### Computed lattice parameter c and transverse speed of sound across crystals of space group I-4 that contain oxygen

The table below lists the lattice parameter c and transverse speed of sound of 9 crystals of space group I-4 that contain oxygen, all calculated with r2SCAN in VASP 6.6.1.

```
crystal	c (Å)	transverse speed of sound (km/s)
AlNO4	6.4098	3.4
BPO4	6.6616	4.9
BeSO4	6.9063	3.8
BeTeO4	7.3650	2.2
AlPO4	7.3861	3.3
GaPO4	7.4305	2.6
AlAsO4	7.5700	2.6
AlSbO4	7.9037	2.0
BaSrAgSbO6	9.1282	2.6
```

If you sort by transverse speed of sound, BPO4 comes out on top with 4.9 km/s, while AlSbO4 sits at the bottom with 2.0 km/s. Looking at transverse speed of sound and lattice parameter c side by side, most crystals with a higher transverse speed of sound show a smaller lattice parameter c.

An example that goes the other way: the transverse speed of sound of GaPO4 (2.6 km/s) is higher than that of BeTeO4 (2.2 km/s), and still GaPO4 has a larger lattice parameter c, 7.4305 Å compared with 7.3650 Å. The 3 crystals that contain phosphorus have a mean transverse speed of sound of 3.6 km/s. The others average 2.8 km/s.